### A table of computed ionisation energy, minimum direct gap and mean nearest-neighbour distance for films with (11-20) faces

We report the ionisation energy, minimum direct gap and mean nearest-neighbour distance of 13 films with (11-20) faces. All values were computed with LDA in GPAW.

| crystal | crystal structure | film | ionisation energy (eV) | minimum direct gap (eV) | mean nearest-neighbour distance (Å) |
|---|---|---|---|---|---|
| MgGeO3(11-20) | R-3 | 4.9 Å | 7.2 | 2.83 | 1.856 |
| GaP(11-20) | wurtzite | 5.7 Å | 5.9 | 1.39 | 2.327 |
| Cd2TeSe(11-20) | P3m1 | 6.6 Å | 5.8 | 1.67 | 2.600 |
| CdHgTeS(11-20) | P3m1 | 6.5 Å | 5.7 | 1.35 | 2.519 |
| Ga2AsP(11-20) | R3m | 3.9 Å | 5.6 | 1.84 | 2.321 |
| Zn2AsBr(11-20) | R3m | 6.1 Å | 5.6 | 1.38 | 2.356 |
| AlGaSbAs(11-20) | P3m1 | 4.1 Å | 5.6 | 1.57 | 2.433 |
| Hg2TeSe(11-20) | P3m1 | 6.6 Å | 5.5 | 1.04 | 2.624 |
| InAgAsI(11-20) | R3m | 8.6 Å | 5.5 | 1.22 | 2.571 |
| TlBiTeSe(11-20) | R3m | 4.3 Å | 4.9 | 1.13 | 2.790 |
| LiBSe2(11-20) | P3m1 | 7.0 Å | 4.9 | 1.42 | 2.064 |
| Ba2PCl(11-20) | R-3m | 6.8 Å | 3.1 | 0.45 | 3.064 |
| BaCuP(11-20) | P6_3/mmc | 4.1 Å | 3.0 | 0.83 | 2.466 |

MgGeO3(11-20) has the largest minimum direct gap in the table, at 2.83 eV. Ba2PCl(11-20) has the smallest, at 0.45 eV. We observe a positive trend between the ionisation energy and the minimum direct gap. Exceptions may occur. Compare GaP(11-20) with Ga2AsP(11-20). The ionisation energy is higher for GaP(11-20) (5.9 eV against 5.6 eV). The minimum direct gap is smaller for GaP(11-20) (1.39 eV against 1.84 eV).